Computed band gap and elastic constant C11 of crystals that contain phosphorus

The table lists band gap and elastic constant C11 for 12 crystals that contain phosphorus. All values were calculated with r2SCAN in the unnamed plane-wave code.

| crystal | structure | band gap (eV) | C11 (GPa) |
|---|---|---|---|
| In5Bi2P3 | I-4m2 | 0.00 | 91.18 |
| AlGaPN | P3m1 | 0.00 | 177.38 |
| Al2PN | P3m1 | 0.00 | 209.05 |
| Ga2PN | P3m1 | 0.00 | 193.89 |
| IrP3 | Im-3 | 0.30 | 358.03 |
| GaIn3As2P2 | R3m | 0.46 | 117.74 |
| K2ZnCdP2 | P-6m2 | 0.58 | 108.17 |
| Na3P | ReO3 type | 0.61 | 41.80 |
| Ga2CuPS2 | I-4m2 | 0.78 | 158.23 |
| AgPO3 | Fd-3m | 1.30 | 342.55 |
| Zn2SiSnP4 | I-4 | 1.46 | 128.30 |
| BPO4 | I-4 | 8.26 | 159.08 |

Knowing the band gap of a crystal here says little about its elastic constant C11.